**Densities of states near the Fermi level of crystals of three elements**

Listed below are 13 crystals of three elements with their densities of states near the Fermi level, as computed with PBE in PySCF. Structural relaxation preceded these calculations and was performed with PBEsol. The mean atomic mass given in the table derives from the formula alone.

```
crystal          structure  mean atomic mass (u)  DOS within 0.2 eV of the Fermi level (states/eV per atom)
TaVCo4               F-43m                  77.9                                                       1.63
TiTaCo6              P-6m2                  72.8                                                       1.06
Nb2GeSn              P-6m2                  94.3                                                       0.86
Fe4Si3Sn                R3                  53.3                                                       0.77
CrMoN2               P-3m1                  44.0                                                       0.64
RuPbO3    cubic perovskite                  71.3                                                       0.61
ZrWN2               P4/mmm                  75.8                                                       0.50
AlCuAu        half-Heusler                  95.8                                                       0.35
LaPd2Sb2            P4/nmm                 119.1                                                       0.34
YAuSb2              P4/nmm                 132.3                                                       0.32
GdAuSb2             P4/nmm                 149.4                                                       0.31
CdAgSb        half-Heusler                 114.0                                                       0.31
Pt2SiGe               P4mm                 122.7                                                       0.16
```

A higher density of states near the Fermi level tends to accompany a lower mean atomic mass, though not in every case. TaVCo4 departs from this tendency: its density of states near the Fermi level is higher than that of CrMoN2 (1.63 states/eV per atom against 0.64 states/eV per atom), yet its mean atomic mass is higher (77.9 u against 44.0 u). The density of states near the Fermi level ranges from 0.16 states/eV per atom for Pt2SiGe to 1.63 states/eV per atom for TaVCo4. For the 4 crystals that contain antimony, the density of states near the Fermi level averages 0.32 states/eV per atom. The remaining crystals average 0.73 states/eV per atom.